Elastic constant C44 and formation energy of crystals that contain copper

The numbers below are calculated, not measured. They give elastic constant C44 and formation energy for 8 crystals that contain copper, from LDA runs in VASP.

```
crystal	structure	C44 (GPa)	formation energy (eV/atom)
LaCuO2	R-3m	9.8	-2.5634
ScAlCu2O4	P-3m1	26.8	-2.4834
ScGaCu2O4	P-3m1	23.5	-2.1317
InCuO2	P6_3/mmc	18.1	-1.3996
AlCuSeS	R3m	21.3	-0.7069
AlCuIr2	P4/mmm	160.9	-0.3767
TiAlCu	half-Heusler	66.4	-0.2044
AlCuRh	half-Heusler	6.9	-0.0952
```

The elastic constant C44 ranges from 6.9 GPa for AlCuRh to 160.9 GPa for AlCuIr2. There is no clear trend between elastic constant C44 and formation energy in these crystals.